Results for crystals that contain iodine, Debye temperature and shear modulus

Below you'll find Debye temperature and shear modulus of 14 crystals that contain iodine, as calculated with MACE-MPA-0 in MACE.

```
crystal      structure  elastic Debye temperature (K)  shear modulus (GPa)
CaZrPI             R3m                          258.4                25.00
Ca4SeCI2          C2/m                          267.2                22.68
In4PIO4           C2/m                          240.1                21.59
Pt2IN            P-4m2                          156.4                17.78
Cd2Bi2S4IBr         Cm                          167.0                13.71
Li2IBr          P4/mmm                          215.3                13.39
BaLi4Se2I2      P4/mmm                          184.4                10.45
SrLi4Se2I2      P4/mmm                          189.7                10.29
CaLi4Se2I2      P4/mmm                          192.9                 9.88
Cs2Cd2I5Br      I4/mmm                          128.3                 8.48
Cs2AuSbI6       P4/mmm                          112.7                 7.20
K2TaI6           Fm-3m                          109.8                 5.93
RbK3Sn2I12          P1                           72.5                 2.37
RbKSnI6             Pc                           68.1                 2.13
```

CaZrPI has the highest shear modulus here (25.00 GPa), and RbKSnI6 the lowest (2.13 GPa). By and large, the shear modulus is higher for crystals whose Debye temperature is higher. CaLi4Se2I2 goes against this: its Debye temperature is higher than that of Pt2IN (192.9 K against 156.4 K), yet its shear modulus is lower, 9.88 GPa against 17.78 GPa. With only one element changing down its group, CaLi4Se2I2 9.88 GPa, SrLi4Se2I2 10.29 GPa, BaLi4Se2I2 10.45 GPa, the shear modulus rises each time.